## Computed Debye temperature, longitudinal speed of sound and elastic constant C12 of crystals that contain germanium

Here are Debye temperature, longitudinal speed of sound and elastic constant C12 for 18 crystals that contain germanium. The calculations used PET-MAD-S 1.6 and were carried out in UPET.

| crystal | structure | elastic Debye temperature (K) | longitudinal speed of sound (km/s) | C12 (GPa) |
|---|---|---|---|---|
| GeSn | rock salt | 227.30 | 3.59 | 13.8 |
| Ge2SnTe2Se | P-3m1 | 238.61 | 3.72 | 21.4 |
| NaTlGeF6 | F-43m | 243.70 | 3.42 | 22.1 |
| GeO2 | P3_121 | 342.86 | 4.18 | 22.4 |
| SiGeSn6 | P-4m2 | 212.66 | 3.75 | 23.4 |
| CsNaGeF6 | F-43m | 223.38 | 3.44 | 24.8 |
| Ge5Pb | I-4m2 | 243.07 | 3.90 | 29.2 |
| GeSn | P-3m1 | 215.29 | 3.76 | 32.7 |
| Si9GeSn6 | R3m | 311.42 | 4.99 | 38.1 |
| Si5Ge6Sn3 | R3m | 318.41 | 4.94 | 40.9 |
| Si4Ge5Sn | I-4 | 365.55 | 5.44 | 43.8 |
| YAgGe | P-62m | 314.65 | 4.55 | 44.1 |
| Si12GeSn | R3m | 488.79 | 7.06 | 48.1 |
| RuGe | P2_13 | 352.69 | 4.90 | 123.5 |
| Ge2SnN4 | R3m | 642.17 | 7.46 | 127.6 |
| Pd6Si2Ge | P-6 | 284.25 | 4.73 | 147.2 |
| IrWGe2 | Heusler | 271.30 | 4.48 | 158.8 |
| GeO2 | rutile | 763.49 | 8.35 | 164.9 |

Crystals with a higher Debye temperature mostly have a higher longitudinal speed of sound as well. NaTlGeF6 and GeSn (P-3m1) run against this tendency. The Debye temperature of NaTlGeF6 is higher, at 243.70 K against 215.29 K. Yet its longitudinal speed of sound is lower, at 3.42 km/s against 3.76 km/s.